Mean nearest-neighbour distance and effective electron mass of crystals of space group I-4

The table lists the mean nearest-neighbour distance and effective electron mass of 9 crystals of space group I-4. All values were calculated with r2SCAN in the unnamed plane-wave code.

\begin{tabular}{lrr}
\hline
crystal & mean nearest-neighbour distance (Å) & electron mass (mₑ) \\
\hline
ZnCu2GeSe4 & 2.406 & 0.058 \\
SrCaTiPbO6 & 2.086 & 0.419 \\
BaCaWPbO6 & 2.115 & 0.889 \\
Sc2TaBiO8 & 1.995 & 1.336 \\
ScTaVAlO8 & 1.843 & 1.559 \\
Li2CdSiTe4 & 2.629 & 0.624 \\
LiAuRe2O8 & 1.848 & 0.848 \\
CuAuRe2O8 & 1.833 & 1.181 \\
Mg2GeSnAs4 & 2.507 & 0.098 \\
\hline
\end{tabular}

- In this table, the mean nearest-neighbour distance tends to be smaller where the effective electron mass is larger.
- Li2CdSiTe4 has a larger effective electron mass than ZnCu2GeSe4, at 0.624 mₑ against 0.058 mₑ. Yet its mean nearest-neighbour distance is larger, at 2.629 Å against 2.406 Å.
- The mean nearest-neighbour distance is largest for Li2CdSiTe4, with 2.629 Å. It is smallest for CuAuRe2O8, with 1.833 Å.